For 13 crystals that contain mercury, the bulk modulus, Grüneisen parameter and elastic constant C44 were calculated with PET-OMAD-S in UPET 0.3.1, and the results are collected below.

```
crystal       structure  bulk modulus (GPa)  Grüneisen parameter at 300 K  C44 (GPa)
ZrHg3        Cu3Au type              102.22                          2.45      40.85
LiHgP      half-Heusler               59.96                          1.95      36.47
Ti3Hg             Pm-3n              123.89                          1.60      65.88
KHgAs          P6_3/mmc               28.96                          1.50      10.87
Cs2HgO2          I4/mmm               23.92                          1.36       8.48
Zn2HgSe2S         I-4m2               62.31                          0.60      32.51
ZnHgSe2           P-4m2               55.80                          0.59      29.33
ZnCd2HgS4         P-4m2               63.28                          0.52      27.96
ZnHgS2             P3m1               64.91                          0.48      20.14
MgHgS2             P3m1               56.93                          0.43      12.63
Ag2HgI4           P-42m               12.93                          0.39       8.64
Cd3HgS4           P-4m2               59.82                          0.39      24.41
Cu2HgI4           P-42m               21.69                          0.15      12.00
```

- Crystals with a higher elastic constant C44 tend to have a higher bulk modulus as well.
- Not every pair fits, however. Compared with ZnHgS2, LiHgP has the higher elastic constant C44, 36.47 GPa against 20.14 GPa, and still its bulk modulus of 59.96 GPa is lower than the 64.91 GPa of ZnHgS2.
- Among these crystals, Ag2HgI4 has the lowest bulk modulus, 12.93 GPa, and Ti3Hg the highest, 123.89 GPa.